# The Young's modulus, elastic constant C13, elastic constant C12 and elastic constant C33 of crystals of space group P3m1 that contain oxygen

Using MACE 0.3.16 at the MACE-MPA-0 level, we have calculated the Young's modulus, elastic constant C13, elastic constant C12 and elastic constant C33 of 16 crystals of space group P3m1 that contain oxygen, and the table below sets them side by side.

```
crystal,Young's modulus (GPa),C13 (GPa),C12 (GPa),C33 (GPa)
GdLuO3,101.74,101.5,154.36,187
MgCo2O3,130.34,100.1,123.10,188
Zn2CuO3,79.73,85.6,106.60,189
CaTiSO2,103.68,77.6,100.49,196
LaCeO3,75.61,71.5,100.40,134
MgZn8CdO10,98.84,88.7,99.89,194
CdCu2O3,43.43,84.5,94.48,173
GaCuSO,34.43,51.5,94.26,134
ZrHfSnPb3O9,151.76,73.7,91.47,190
CaTiSeO2,104.91,73.4,90.48,186
Mg3Zn2HgO6,84.43,78.1,88.08,173
CaZn3O4,64.57,79.1,85.75,162
CaTiTeO2,68.87,53.6,78.03,130
Rb2KTa3O9,110.70,34.9,67.93,220
YCuTeO,48.87,27.8,67.77,94
Mg3Cd5O8,71.04,74.5,66.94,166
```

In the table, ZrHfSnPb3O9 has the highest Young's modulus and GaCuSO the lowest, with values of 151.76 GPa and 34.43 GPa respectively. In most cases, a crystal with a higher elastic constant C33 also has a higher Young's modulus, though this should be read as a tendency rather than a strict rule. Looking closely, CdCu2O3 and LaCeO3 do not fit the pattern. The elastic constant C33 is 173 GPa for CdCu2O3 and 134 GPa for LaCeO3, while the Young's modulus is 43.43 GPa for CdCu2O3 and 75.61 GPa for LaCeO3, so the Young's modulus of CdCu2O3 is lower. A further exception appears when we compare Zn2CuO3 with CaTiSeO2. Although Zn2CuO3 has a higher elastic constant C33 than CaTiSeO2, 189 GPa as opposed to 186 GPa, its Young's modulus is lower, at 79.73 GPa compared with 104.91 GPa. If we separate out the 4 crystals that contain copper, their mean Young's modulus comes to 51.62 GPa, compared with 97.21 GPa for the others. Consider CaTiSO2 103.68 GPa, CaTiSeO2 104.91 GPa, CaTiTeO2 68.87 GPa. Here one element moves down its group of the periodic table, and the Young's modulus goes up at some steps and down at others. The crystals Zn2CuO3 and ZrHfSnPb3O9 have nearly the same elastic constant C33, 189 GPa and 190 GPa, yet their Young's modulus differs clearly, at 79.73 GPa for Zn2CuO3 and 151.76 GPa for ZrHfSnPb3O9.